# Results for point defects in crystals that contain sulfur: distance to the site's neighbours and change in volume per atom

We calculated distance to the site's neighbours and change in volume per atom for 11 point defects in crystals that contain sulfur with MACE-MPA-0+D3(BJ) in MACE 0.3.16, and the results are collected in the table below.

```
crystal,crystal structure,defect,mean distance to neighbours (Å),change in volume (%)
Sn3Se4S2,P-3m1,12.5% P,2.59,-1.84
Mo4SeS7,P3m1,14.3% Br,2.61,3.80
Ga4Se3S,P3m1,"Fe-doped, −2.4% biaxial strain in the (0001) plane, cell of 32 atoms",2.38,-0.98
ZnS,R3m,20% Ga,2.40,2.23
SiS2,Ibam,"P-doped, cell of 36 atoms",2.18,0.53
ZrTiSe2S2,P3m1,12.5% As,2.60,-0.78
W2SeS3,P3m1,25% Ta,2.51,1.56
NaYS2,R-3m,25% Cd,2.79,-2.83
Mo2Se3S,P3m1,"P-doped, cell of 24 atoms",2.40,-0.37
WMoS4,P-3m1,12.5% Cl,2.53,2.33
Ti2SnS6,P-3m1,4.17% Bi,2.99,1.80
```

There is no obvious pattern connecting distance to the site's neighbours with change in volume per atom in the table. The largest distance to the site's neighbours in the table belongs to Ti2SnS6 with 4.17% Bi, at 2.99 Å, and the smallest to P-doped SiS2, at 2.18 Å.